### Computed maximum gap near the Fermi level, maximum atomic spin moment and maximum shift of a host atom of point defects in crystals that contain scandium

This table collects calculated maximum gap near the Fermi level, maximum atomic spin moment and maximum shift of a host atom for 15 point defects in crystals that contain scandium. The method throughout is r2SCAN, and the program is the unnamed code.

```
crystal,crystal structure,defect,max. gap near the Fermi level (eV),max. spin moment of an atom (μB),max. shift of a host atom (Å)
NaScNCl,R3m,"Sc-on-Na antisite, cell of 52 atoms",3.144,0.365,0.155
ScGa5N6,R3,"N interstitial, cell of 25 atoms",0.714,0.315,0.594
ScHfTaO6,P4_2nm,"Sc vacancy, cell of 35 atoms",3.162,0.540,0.178
BaSc2Se4O12,P-1,"Sc interstitial, cell of 39 atoms",1.132,0.170,1.075
LuScSi2O7,C2,"Lu interstitial, cell of 34 atoms",3.866,0.164,0.838
Sc2GaInO6,R3,"Sc vacancy (site 2 of 2), cell of 39 atoms",2.812,0.613,0.369
YSc3AlN5,Cm,"N interstitial, cell of 51 atoms",0.221,0.143,0.668
ScGaN2,P-4m2,"Ga vacancy, cell of 31 atoms",1.743,0.468,0.376
Sc2MnSe4,spinel,"Sc vacancy, cell of 27 atoms",0.690,4.215,0.129
ScInN2,Cm,"Sc vacancy (site 2 of 3), cell of 35 atoms",0.791,0.617,0.300
Sc3GaO6,R-3,"Ga vacancy, cell of 39 atoms",4.204,0.385,0.138
YScSiO5,C2,"Y interstitial, cell of 33 atoms",4.051,0.381,1.060
Y2Sc4O9,R3,"Y vacancy (7-fold site), cell of 59 atoms",3.601,0.653,0.709
ScAlN2,Pna2_1,"N vacancy (site 1 of 2), cell of 31 atoms",1.613,0.121,0.092
Sc4AlInN6,C2/m,"F interstitial, cell of 49 atoms",0.774,0.528,0.586
```

The largest maximum gap near the Fermi level in the table belongs to the Ga vacancy in Sc3GaO6 (4.204 eV). The smallest maximum gap near the Fermi level belongs to the N interstitial in YSc3AlN5 (0.221 eV). Sorting the table by the maximum shift of a host atom leaves the maximum gap near the Fermi level without any clear pattern.